**Degree of spin polarisation near the Fermi level and mean nearest-neighbour distance computed for crystals that contain nickel**

The table lists the degree of spin polarisation near the Fermi level and mean nearest-neighbour distance of 14 crystals that contain nickel, as calculated with SCAN in VASP 6.6.1.

```
crystal      structure  degree of spin polarisation (%)  mean nearest-neighbour distance (Å)
V2CoNiSi2          R3m                             90.6                                 2.32
V2NiPtSi2          R3m                             96.6                                 2.35
V2NiIrSi2          R3m                             99.1                                 2.37
MnCoNi6           R-3m                             71.8                                 2.41
Co2NiCu         I4/mmm                             67.9                                 2.41
CoNiCu            I4mm                             60.8                                 2.44
Al2CoNi        Heusler                             36.9                                 2.47
FeNi3       Cu3Au type                             54.9                                 2.47
Fe2CoNi4Pt        Pmmm                             28.9                                 2.48
FeNi            P4/mmm                             54.6                                 2.49
MnNi3       Cu3Au type                             22.7                                 2.50
NiCuRh            I4mm                             53.2                                 2.50
NiCu2Ag          P-3m1                             29.2                                 2.51
Ni3Pt       Cu3Au type                             72.8                                 2.54
```

A degree of spin polarisation near the Fermi level of 99.1 % is calculated for V2NiIrSi2, the highest value in the table. The lowest, 22.7 %, belongs to MnNi3. A tendency is seen for the mean nearest-neighbour distance to be smaller in crystals whose degree of spin polarisation near the Fermi level is higher. Ni3Pt does not follow this tendency. Compared with Al2CoNi, it has the higher degree of spin polarisation near the Fermi level (72.8 % against 36.9 %), but the larger mean nearest-neighbour distance (2.54 Å against 2.47 Å). The 3 crystals that contain vanadium have a mean degree of spin polarisation near the Fermi level of 95.4 %, the others one of 50.3 %.